## Calculated maximum zone-centre phonon frequency without LO shift and minimum optical phonon frequency of crystals with the Heusler structure

We calculated the maximum zone-centre phonon frequency without LO shift and minimum optical phonon frequency of 10 crystals with the Heusler structure with LDA, using GPAW. The values are collected below. The mean atomic mass is not a calculated result. It follows from the formula.

```
crystal  max. phonon at Γ, no LO shift (cm⁻¹)  min. optical phonon at Γ (cm⁻¹)  mean atomic mass (u)
TiCo2Bi                                 192.5                              -97                    94
ScPd2Sn                                 215.4                               80                    94
ScInPd2                                 219.7                              100                    93
LiIn2Pd                                 320.1                              130                    86
Li2AlAg                                 422.9                              142                    37
Al2NiCu                                 325.2                              145                    44
MnCrGe2                                 232.8                              147                    63
NbAlCu2                                 276.0                              147                    62
LiGa2Pd                                 364.3                              151                    63
LiAl2Pd                                 437.2                              201                    42
```

- The maximum zone-centre phonon frequency without LO shift is highest for LiAl2Pd and lowest for TiCo2Bi, with values of 437.2 cm⁻¹ and 192.5 cm⁻¹.
- The maximum zone-centre phonon frequency without LO shift mostly runs against the mean atomic mass. A crystal whose mean atomic mass is higher usually has a lower maximum zone-centre phonon frequency without LO shift.
- An exception appears with LiIn2Pd, whose mean atomic mass of 86 u exceeds that of MnCrGe2 (63 u). Its maximum zone-centre phonon frequency without LO shift, 320.1 cm⁻¹, is nevertheless higher than that of MnCrGe2, 232.8 cm⁻¹.
- The mean maximum zone-centre phonon frequency without LO shift is 386.1 cm⁻¹ for the 4 crystals that contain lithium and 243.6 cm⁻¹ for all others.
- The series LiAl2Pd 437.2 cm⁻¹, LiGa2Pd 364.3 cm⁻¹, LiIn2Pd 320.1 cm⁻¹ shows the maximum zone-centre phonon frequency without LO shift decreasing with each heavier element of the group.

In this table, a negative phonon frequency marks an imaginary mode, so the structure as given is not stable.